# Effective hole mass and bulk modulus of crystals of space group P3m1

Listed here are 18 crystals of space group P3m1 with their effective hole mass and bulk modulus, all calculated at the PBEsol level using GPAW.

```
crystal     hole mass (mₑ)  bulk modulus (GPa)
AlGa5As6              0.09                71.4
InAlSb2               0.09                49.0
MgCdHgTe3             0.11                40.1
AlGa2As3              0.11                71.5
LuZnAgP2              0.16                97.0
Al2InAsP2             0.25                75.1
Zn6TeSe3S2            0.28                65.7
MgZnCdSe3             0.28                54.0
Al2InP3               0.35                79.7
LiInTe2               0.37                25.0
Mg3Te2Se              0.44                39.3
CdSiCS                0.44               121.8
MgZnCdS3              0.46                64.7
Zn3BeS4               0.48                82.1
Mg4TeSe3              0.50                44.2
Cu2BrCl               0.54                57.1
ScInN2                0.55               140.2
CuAgCl2               0.69                45.9
```

The values give no clear sign that bulk modulus and effective hole mass are connected in this set. Of the crystals listed, 5 contain tellurium. Their mean bulk modulus is 42.9 GPa, compared with 77.7 GPa for the rest. The bulk modulus ranges from 25.0 GPa for LiInTe2 to 140.2 GPa for ScInN2. Calculations of this kind do not show whether all of these crystals can be made, and some exist only on paper.